# Poisson's ratio, Young's modulus and elastic constant C33 of crystals that contain silicon

For each of 21 crystals that contain silicon, Poisson's ratio, Young's modulus and elastic constant C33 are given. These were obtained with PET-OMAD-S, run in UPET.

| crystal | structure | Poisson's ratio | Young's modulus (GPa) | C33 (GPa) |
|---|---|---|---|---|
| WSi2 | I4/mmm | 0.188 | 401.1 | 519.43 |
| TiTaSi2C4 | P3m1 | 0.317 | 215.2 | 359.63 |
| ZrSi5C6 | R3 | 0.245 | 295.3 | 348.01 |
| Nb3VSiC3 | P3m1 | 0.265 | 319.5 | 341.52 |
| TiMoSi2 | P-6m2 | 0.316 | 174.7 | 288.20 |
| HfTa2SiC4 | P3m1 | 0.353 | 168.6 | 268.84 |
| HfMoSi | P-62m | 0.282 | 234.3 | 242.29 |
| Si7Ge | P3m1 | 0.256 | 121.5 | 184.39 |
| ZrSiGeC | P3m1 | 0.323 | 104.1 | 163.90 |
| SrPd2Si2 | I4/mmm | 0.298 | 115.8 | 141.95 |
| Si7GeSn2 | R3m | 0.286 | 90.5 | 137.72 |
| Si7Ge | P-4m2 | 0.257 | 124.0 | 132.35 |
| Si3Ge | P-4m2 | 0.255 | 120.6 | 128.19 |
| Si14GeSn | P-42m | 0.267 | 114.8 | 126.30 |
| CuSiP2 | I-42d | 0.422 | 47.1 | 120.20 |
| ZnCu2SiSe4 | I-42m | 0.321 | 76.5 | 94.98 |
| SrMgSi | P4/nmm | 0.196 | 77.5 | 72.17 |
| LiLaSi | P6_3/mmc | 0.244 | 81.5 | 60.30 |
| BaMgSi | P4/nmm | 0.214 | 56.4 | 55.84 |
| SiO2 | P4_32_12 | -0.286 | 53.6 | 39.30 |
| SiSe2 | P4_12_12 | 0.153 | 37.2 | 21.23 |

At 519.43 GPa, the elastic constant C33 of WSi2 is the highest in the table. The lowest is that of SiSe2, at 21.23 GPa. Where the Young's modulus is higher, the elastic constant C33 is usually higher as well.

Against this trend, the elastic constant C33 of Si7Ge (P-4m2) (132.35 GPa) is lower than that of ZrSiGeC (163.90 GPa), even though the Young's modulus of Si7Ge (P-4m2) (124.0 GPa) is higher than that of ZrSiGeC (104.1 GPa). The 5 crystals that contain carbon have a mean elastic constant C33 of 296.38 GPa, the others a mean of 147.80 GPa.